**Computed minimum direct gaps across crystals of space group C2 that contain oxygen**

This table gives the minimum direct gaps of 11 crystals of space group C2 that contain oxygen as calculated with r2SCAN in VASP 6.6.1. The geometries come from a prior relaxation with PBEsol, a method other than the one used for the properties. The mean atomic mass is given for reference and is obtained from the formula alone.

\begin{tabular}{lrr}
\hline
crystal & mean atomic mass (u) & minimum direct gap (eV) \\
\hline
LiAl4Cu3O8 & 27.1 & 1.739 \\
AgAsO2 & 53.7 & 2.841 \\
BaTi2O5 & 39.1 & 2.998 \\
Ta2Pb3O8 & 85.5 & 3.482 \\
Nb2Pb3O8 & 72.0 & 3.829 \\
Ti2SiO6 & 24.4 & 4.211 \\
Hf2SnO6 & 63.5 & 4.230 \\
Pb3P2O8 & 62.4 & 4.306 \\
ZrTi2O6 & 31.4 & 4.375 \\
Li4YTaO6 & 32.8 & 4.548 \\
ZrSi2O6 & 27.0 & 6.079 \\
\hline
\end{tabular}

For this set of crystals, knowing the mean atomic mass says little about the minimum direct gap. Close agreement in mean atomic mass between LiAl4Cu3O8 and ZrSi2O6, at 27.1 u and 27.0 u, is not matched in minimum direct gap, which comes to 1.739 eV and 6.079 eV respectively.